Listed here are the longitudinal speed of sound, Young's modulus and Debye temperature of 12 crystals that contain barium, as obtained from PBEsol calculations run in VASP 6.6.1.

```
crystal,longitudinal speed of sound (km/s),Young's modulus (GPa),elastic Debye temperature (K)
Ba2ZrTiO6 (Fm-3m),7.1,262,569.63
BaNaNbSnO6 (F-43m),7.1,243,566.34
Ba2ScTaO6 (P4/mmm),6.4,249,514.82
Ba2FeTeO6 (Fm-3m),6.0,190,461.00
Ba2NiWO6 (Fm-3m),5.6,192,435.67
Ba6GeO8 (Fm-3m),4.8,101,320.81
Ba3GeS4 (Pm-3m),4.4,66,262.72
BaAlSn (P-6m2),4.0,73,255.84
BaSrCa2Sb2O (Imm2),4.0,62,249.06
BaCaLi2Bi2 (P-3m1),3.4,63,227.47
BaAsH (R3m),3.4,45,219.51
BaSrCl4 (P4/mmm),4.0,36,214.25
```

- The mean longitudinal speed of sound is 5.9 km/s for the 7 crystals that contain oxygen and 3.8 km/s for all others.
- As a rule, the longitudinal speed of sound is higher where the Debye temperature is higher, though the rule is not strict.
- One exception is BaCaLi2Bi2. Its Debye temperature is higher than that of BaSrCl4 (227.47 K against 214.25 K), and still its longitudinal speed of sound, at 3.4 km/s, is lower than that of BaSrCl4, at 4.0 km/s.